**Results for point defects in crystals that contain magnesium: outward shift of the neighbours and maximum shift of a host atom**

We calculate the outward shift of the neighbours and maximum shift of a host atom of 10 point defects in crystals that contain magnesium with EAM, using LAMMPS, and collect the results in the table below.

| crystal | crystal structure | defect | mean outward shift of neighbours (Å) | max. shift of a host atom (Å) |
|---|---|---|---|---|
| MgAl2 | P-3m1 | Al vacancy, cell of 26 atoms | -0.05 | 0.25 |
| MgAlAu2 | P6_3/mmc | Al vacancy, cell of 31 atoms | -0.20 | 0.20 |
| MgAl3 | Cmmm | Mg vacancy, cell of 31 atoms | -0.06 | 0.11 |
| MgPd3 | I4/mmm | Pd-on-Mg antisite, cell of 32 atoms | -0.07 | 0.08 |
| MgCu2 | cubic Laves | Cu-on-Mg antisite, cell of 24 atoms | -0.04 | 0.05 |
| Mg5Pb | R32 | Mg vacancy (next to 9 Mg and 3 Pb), cell of 23 atoms | -0.02 | 0.05 |
| Mg2Cu3Au | R-3m | Au-on-Cu antisite, −0.75% biaxial strain in the (0001) plane, cell of 24 atoms | 0.02 | 0.04 |
| MgAu | CsCl type | Mg-on-Au antisite, cell of 32 atoms | 0.02 | 0.04 |
| Mg2Pb | CdI2 type | Mg-on-Pb antisite, cell of 27 atoms | -0.03 | 0.03 |
| Mg | R-3m | Mg vacancy (site 1 of 2), cell of 26 atoms | 0.02 | 0.02 |

Sorting by maximum shift of a host atom, we find that the outward shift of the neighbours mostly falls as the maximum shift of a host atom rises. A comparison of the Al vacancy in MgAl2 and the Pd-on-Mg antisite in MgPd3 runs against this tendency. The Al vacancy in MgAl2 has the larger maximum shift of a host atom of the two (0.25 Å against 0.08 Å), while its outward shift of the neighbours (-0.05 Å) is larger than that of the Pd-on-Mg antisite in MgPd3 (-0.07 Å). Among the crystals, the Al vacancy in MgAl2 reaches the largest maximum shift of a host atom with 0.25 Å, while the Mg vacancy in Mg shows the smallest maximum shift of a host atom with 0.02 Å. The mean maximum shift of a host atom is 0.19 Å among the 3 crystals that contain aluminium and 0.04 Å among the others.